Density and minimum direct gap calculated for crystals that contain bismuth

This memo collects calculated density and minimum direct gap for 16 crystals that contain bismuth. The calculations were run with PBE in VASP 6.6.1.

```
crystal,structure,density (g/cm³),minimum direct gap (eV)
KZr2BiO6,Pmm2,5.90,3.330
LuAl2BiO6,R32,8.37,2.647
NbBiO4,P2/c,7.44,2.263
LaSc2BiO6,I-42m,6.61,2.224
TaPb2BiO6,R-3,9.63,2.011
YScBi2O6,P3m1,7.57,1.944
TiMoBi2O8,C2,7.06,1.904
ScBiSeO2,I4mm,7.10,1.888
Sc2AlBiO6,R32,5.56,1.720
AlBiO3,P6_3/mmc,7.16,1.592
Y2Mg3Bi4,P-43m,5.30,1.236
Ca4BiPO,I4mm,3.98,1.213
V3Bi3N8,Pm,6.05,0.786
Na3Bi2PS6,P-3m1,4.34,0.639
Cs4BiSbCl12,P-3m1,3.12,0.625
Al3B3Bi2SbAs3,Cm,5.50,0.431
```

The highest density in the table belongs to TaPb2BiO6 (9.63 g/cm³), and the lowest belongs to Cs4BiSbCl12 (3.12 g/cm³). In most cases, a larger minimum direct gap goes together with a higher density. Comparing KZr2BiO6 with YScBi2O6 shows an exception. The minimum direct gap of KZr2BiO6 is larger (3.330 eV against 1.944 eV), while its density is lower (5.90 g/cm³ against 7.57 g/cm³). Of the crystals in the table, 11 contain oxygen. Their mean density is 6.94 g/cm³, while the remaining crystals average 4.86 g/cm³.

Compared with measurement, PBE generally overestimates volumes by a small amount and so underestimates densities.